Computed density of states near the Fermi level and change in volume per atom for a set of point defects in crystals that contain tellurium

The 11 point defects in crystals that contain tellurium below are listed with their density of states near the Fermi level and change in volume per atom, computed by PBEsol in VASP.

```
crystal	crystal structure	defect	DOS within 0.4 eV of the Fermi level (states/eV per atom)	change in volume (%)
SnSb2Te2Se2	R-3m	Ga-doped, cell of 28 atoms	0.393	-1.6
PdPtTe4	P-3m1	S-doped, cell of 24 atoms	0.435	-1.5
Zr6FeTe2	P-62m	Se-doped, cell of 27 atoms	0.841	-1.4
Rh3Te2	Cmcm	25% Br	0.716	-1.3
Cd2SnTeSe2	P3m1	S-doped, cell of 24 atoms	0.135	-0.8
ScTe	P6_3/mmc	6.25% Cl	0.650	-0.6
LuTe	NiAs type	25% I	0.616	-0.5
PdTe2	CdI2 type	Br-doped, +0.8% biaxial strain in the (0001) plane, cell of 27 atoms	0.453	0.3
TiTeO	P3m1	Fe-doped, cell of 27 atoms	0.505	0.6
GaIn2Te2Se	P3m1	12.5% Pb	0.417	1.4
NiTe2	CdI2 type	Pb-doped, cell of 27 atoms	0.572	6.2
```

The density of states near the Fermi level ranges from 0.135 states/eV per atom for S-doped Cd2SnTeSe2 to 0.841 states/eV per atom for Se-doped Zr6FeTe2. Sorting by density of states near the Fermi level does not bring the values of change in volume per atom into any recognizable order. Crystals that contain selenium (3 in the table) average 0.315 states/eV per atom in density of states near the Fermi level, against 0.599 states/eV per atom for the others.